Comparing work function and mean nearest-neighbour distance in films that contain antimony

What the table holds is the work function and mean nearest-neighbour distance of 9 films that contain antimony, and every value comes from a PBE calculation run in VASP 6.6.1.

```
crystal            crystal structure    film  work function (eV)  mean nearest-neighbour distance (Å)
FeSb2(010)                      Pnnm  13.0 Å                 4.7                                2.564
GaIn2Sb2As(010)                 Imm2   6.7 Å                 4.6                                2.707
InAuSb2(11-20)                   R3m   4.5 Å                 4.6                                2.686
InAu2SnSb2(11-20)                R3m   7.3 Å                 4.3                                2.847
NiPdBiSb(11-20)                 P3m1   4.1 Å                 4.0                                2.547
Hf3Sb(0001)                 P6_3/mmc   5.2 Å                 4.0                                2.996
LiPd2Sb(110)                 Heusler   4.5 Å                 3.9                                2.664
BaCuSbF(100)                  P4/nmm   4.5 Å                 3.8                                2.567
Ti2Sb(001)                    I4/mmm  22.2 Å                 3.5                                2.782
```

Of all the crystals here, FeSb2(010) gives the largest work function, 4.7 eV, and Ti2Sb(001) the smallest work function, 3.5 eV. Here the work function doesn't say much about the mean nearest-neighbour distance, and the two don't line up in any clear way. The 3 crystals that contain indium have a mean work function of 4.5 eV, and the rest a mean of 4.0 eV.